Minimum direct gaps in crystals of three elements

Here we collect the minimum direct gaps of 13 crystals of three elements. The values come from calculations with LDA, run in GPAW. All structures were first relaxed with PBEsol. The calculations here used those structures. The mean atomic mass is set by the formula of each crystal. The calculations do not affect it.

```
crystal,structure,mean atomic mass (u),minimum direct gap (eV)
MgCd2S3,P3m1,57.6,1.35
MgAl2O4,spinel,20.3,5.25
MgZnO2,Pmmn,30.4,2.84
Ga3InO6,Cm,42.0,1.88
NaLiC2,Imm2,13.5,3.50
Si3GeO8,Cmmm,23.7,3.81
AgAsO2,C2,53.7,2.45
Si3SnO8,P3,27.6,3.34
LuVO4,I4_1/amd,48.3,2.81
Sc3C2F,P-3m1,29.6,0.31
GaHO2,Pmn2_1,25.7,3.31
BaGeO3,P6_3/mmc,51.6,3.58
In6AsP5,P3m1,76.6,0.17
```

There is an inverse trend between the mean atomic mass and the minimum direct gap. Crystals with a higher mean atomic mass mostly show a smaller minimum direct gap. BaGeO3 and Sc3C2F break the pattern. The mean atomic mass is 51.6 u for BaGeO3 and 29.6 u for Sc3C2F. The minimum direct gap is 3.58 eV for BaGeO3 and 0.31 eV for Sc3C2F, so that of BaGeO3 is larger. The smallest minimum direct gap belongs to In6AsP5 (0.17 eV). The largest belongs to MgAl2O4 (5.25 eV).